The table lists the defect formation energy and maximum gap near the Fermi level of 9 point defects in crystals that contain indium, calculated with r2SCAN in GPAW 26.7.0.

\begin{tabular}{lrrrr}
\hline
crystal & crystal structure & defect & defect formation energy (eV) & max. gap near the Fermi level (eV) \\
\hline
AlInAs2 & Cm & In vacancy (site 2 of 3), cell of 23 atoms & 3.821 & 1.0 \\
Al2In4SbAs5 & Cm & In-on-Al antisite (next to 4 As), cell of 36 atoms & 0.399 & 0.6 \\
GaInS3 & R3c & Ga-on-In antisite, cell of 40 atoms & 0.322 & 0.7 \\
AlIn4As4P & Cm & Al-on-In antisite (site 2 of 4), cell of 30 atoms & -0.437 & 0.7 \\
In2CdSe4 & I-4 & Cd interstitial, cell of 36 atoms & 1.611 & 1.2 \\
AlIn4As5 & Imm2 & Al-on-In antisite (site 1 of 2), cell of 30 atoms & -0.412 & 0.6 \\
InB4Sb4P & I-4 & Sb vacancy, cell of 29 atoms & 1.733 & 0.4 \\
InN & wurtzite & N vacancy, cell of 35 atoms & 1.619 & 1.1 \\
Y2InN3 & P-3m1 & Y-on-In antisite, cell of 24 atoms & -3.812 & 1.4 \\
\hline
\end{tabular}

Within this set, the defect formation energy cannot be inferred from the maximum gap near the Fermi level, as no clear relation between them is seen. The maximum gap near the Fermi level is largest for the Y-on-In antisite in Y2InN3, with 1.4 eV, and smallest for the Sb vacancy in InB4Sb4P, with 0.4 eV. The defects considered are neutral, and the energies refer to atoms exchanged with the pure elements.